Listed below are 10 crystals that contain sulfur together with their volume per atom, transverse speed of sound and minimum optical phonon frequency, as calculated with PET-OMAD-S using UPET 0.3.1. Unlike the other columns, the mean atomic mass is obtained from the formula rather than from the calculations.

| crystal | volume per atom (Å³) | transverse speed of sound (km/s) | mean atomic mass (u) | min. optical phonon at Γ (cm⁻¹) |
|---|---|---|---|---|
| ScSbTe2S (Cm) | 27.68 | 1.72 | 91 | 45 |
| Li6ZnS4 (P6_3mc) | 15.78 | 2.39 | 21 | 80 |
| MgZn2CdS4 (R3m) | 21.38 | 2.45 | 49 | 42 |
| SrCa4S5 (R-3m) | 23.15 | 3.61 | 41 | 72 |
| Hf2Sn2TeS7 (Cm) | 23.75 | 2.00 | 79 | 38 |
| CuInS2 (P-4m2) | 20.77 | 2.20 | 61 | 61 |
| Na3SbS3 (R3c) | 22.47 | 2.30 | 41 | 63 |
| Ge4TeS3 (R-3m) | 20.62 | 2.62 | 64 | -94 |
| LiGaS2 (I-42d) | 19.68 | 2.70 | 35 | 113 |
| CdHg2SeS2 (Cmc2_1) | 26.20 | 1.44 | 109 | 23 |

For most pairs of crystals, the one with the higher transverse speed of sound has the lower mean atomic mass. Ge4TeS3 and Na3SbS3 run against this tendency. Ge4TeS3 has the higher transverse speed of sound of the two (2.62 km/s and 2.30 km/s), while its mean atomic mass is higher (64 u and 41 u). The highest transverse speed of sound in the table belongs to SrCa4S5 (3.61 km/s), the lowest to CdHg2SeS2 (1.44 km/s). A negative entry among the phonon frequencies marks an imaginary frequency. The corresponding structure cannot be stable in this arrangement.